**Work function, density of states near the Fermi level and mean nearest-neighbour distance for a set of films that contain silicon**

The table below lists 8 films that contain silicon with their work function, density of states near the Fermi level and mean nearest-neighbour distance, all calculated with r2SCAN+rVV10 in the unnamed code.

```
crystal          crystal structure    film  work function (eV)  DOS within 0.2 eV of the Fermi level (states/eV per atom)  mean nearest-neighbour distance (Å)
CoPtSi4(11-20)                R-3m   7.8 Å                5.16                                                        0.4                                2.325
Co2NiSi6(11-20)              P-3m1   7.5 Å                5.14                                                        0.5                                2.289
Co3Si(0001)               P6_3/mmc   7.8 Å                5.01                                                        1.2                                2.377
NiPtSiGe(010)               P2_1/m   7.1 Å                4.88                                                        0.5                                2.306
NiPtSi2(010)                Pmc2_1  17.4 Å                4.77                                                        0.4                                2.312
NiPdSiGe(001)               P2_1/m   6.0 Å                4.64                                                        0.5                                2.339
Si2Pb3C(100)                 I-4m2   6.2 Å                4.15                                                        0.3                                2.405
TiSi(100)                     Pnma  13.1 Å                2.95                                                        0.5                                2.453
```

Looking at the mean nearest-neighbour distance, TiSi(100) comes out on top with 2.453 Å, and Co2NiSi6(11-20) comes last with 2.289 Å. On the whole, the work function goes down as the mean nearest-neighbour distance goes up: where the mean nearest-neighbour distance is larger, the work function is mostly smaller. The trend does not hold for CoPtSi4(11-20) and NiPtSiGe(010). The mean nearest-neighbour distance is 2.325 Å for CoPtSi4(11-20) and 2.306 Å for NiPtSiGe(010), while the work function is 5.16 eV for CoPtSi4(11-20), which is larger than the 4.88 eV of NiPtSiGe(010).